# Point defects in crystals that contain aluminium, calculated change in volume per atom and distance to the site's neighbours

This table holds calculated values of the change in volume per atom and distance to the site's neighbours for 17 point defects in crystals that contain aluminium. All calculations used PBE and were run in Quantum ESPRESSO.

| crystal | crystal structure | defect | change in volume (%) | mean distance to neighbours (Å) |
|---|---|---|---|---|
| Al2GaN3 | P6_3mc | 16.7% O | 2.7 | 2.047 |
| Sc3AlN4 | R-3m | Cd-doped, cell of 32 atoms | 3.0 | 2.297 |
| AlInP2 | R3m | Si-doped, cell of 28 atoms | -2.6 | 2.301 |
| Zr2AlN | P6_3/mmc | 12.5% O | -0.2 | 2.302 |
| AlGa2N3 | R3 | 8.33% S | 6.8 | 2.317 |
| Al2PN | Cm | 25% Si, −2.25% biaxial strain in the (10-10) plane | 0.4 | 2.320 |
| YSc3Al2N6 | P3m1 | 16.7% C | 1.9 | 2.324 |
| BaAl2P2 | P6_3/mmc | 6.25% Ge | 0.8 | 2.503 |
| AlNi | CsCl type | Li-doped, cell of 32 atoms | 0.7 | 2.550 |
| AlIn4As3P2 | R3m | 8.33% Cd | -0.5 | 2.598 |
| AlAs | zinc blende | Sb-doped, cell of 32 atoms | 1.6 | 2.633 |
| AlPt3 | Cu3Au type | Fe-doped, cell of 32 atoms | -0.1 | 2.762 |
| AlCuPt2 | P4/mmm | 12.5% Sn | 1.7 | 2.788 |
| TiAl4Cu | I-4m2 | Pt-doped, cell of 24 atoms | 0.2 | 2.791 |
| Al8Cu3Ir | C222 | 12.5% Zn | -0.2 | 2.959 |
| MgAl | R-3m | In-doped, cell of 32 atoms | 1.6 | 3.112 |
| CaAl2 | cubic Laves | 12.5% La | 0.6 | 3.370 |

CaAl2 with 12.5% La has the largest distance to the site's neighbours in the table, 3.370 Å, and Al2GaN3 with 16.7% O the smallest, 2.047 Å. We see no clear connection between the change in volume per atom and the distance to the site's neighbours among these crystals. For the 6 entries that contain nitrogen, the distance to the site's neighbours averages 2.268 Å. The remaining entries average 2.761 Å.